Calculated Debye temperature, Young's modulus, bulk modulus and volume per atom of crystals that contain oxygen

Using the chgnet package with CHGNet 0.3.0, I obtained the Debye temperature, Young's modulus, bulk modulus and volume per atom of 11 crystals that contain oxygen, listed in the table below.

```
crystal       structure  elastic Debye temperature (K)  Young's modulus (GPa)  bulk modulus (GPa)  volume per atom (Å³)
VGaO4              Cmmm                          549.1                  168.3               155.2                10.265
Ba2NbFeO6          Amm2                          413.5                  143.5               118.1                14.059
Mg3CdO4           Pm-3m                          481.7                  129.5               133.2                10.972
TaSbO4             Cmmm                          341.9                  120.3               160.0                13.892
TaNb2VO8            P-1                          384.5                  118.2               154.5                12.153
GaCuW2O8             P2                          348.4                  113.8               132.6                11.289
TaVO4             I-4m2                          348.1                  103.8               140.2                12.705
GaInCu2W4O16         C2                          309.2                   91.3               103.7                11.825
ZnCdCo4O8         F-43m                          324.1                   75.9               120.7                10.441
Mg3CdO4              Pm                          373.3                   74.0               100.2                13.457
AlCoAgO3           Imm2                          283.9                   58.7               105.9                11.734
```

The Debye temperature ranges from 283.9 K for AlCoAgO3 to 549.1 K for VGaO4. In general, the Debye temperature is higher where the Young's modulus is higher, though not in every case. The tendency does not hold for TaSbO4 and Mg3CdO4 (Pm). The Young's modulus of TaSbO4 is higher (120.3 GPa, against 74.0 GPa for Mg3CdO4 (Pm)). Its Debye temperature is lower (341.9 K, against 373.3 K). Of the crystals in the table, 3 contain vanadium. Their mean Debye temperature is 427.2 K, while that of the others is 359.5 K.